The table lists 10 single layers that contain tellurium with their band gap and mean nearest-neighbour distance. All values were calculated with PBE in Quantum ESPRESSO 7.5.

```
crystal,band gap (eV),mean nearest-neighbour distance (Å)
CrSiTeS2,0.95,2.2949
HfTeSe2,0.00,2.6850
TaWTe4,0.00,2.7605
Bi2Te3,0.95,3.1214
WTeS,1.19,2.5412
Ta2PdTe3Se3,0.00,2.6126
HfTeO2,0.00,2.1403
InSbTe2S,0.27,2.8768
MnBi2Te2S2,0.53,2.8307
HfTeS2,0.00,2.5827
```

Bi2Te3 has the largest mean nearest-neighbour distance in the table, 3.1214 Å. HfTeO2 has the smallest, 2.1403 Å. We see no clear link between the mean nearest-neighbour distance and the band gap in these data.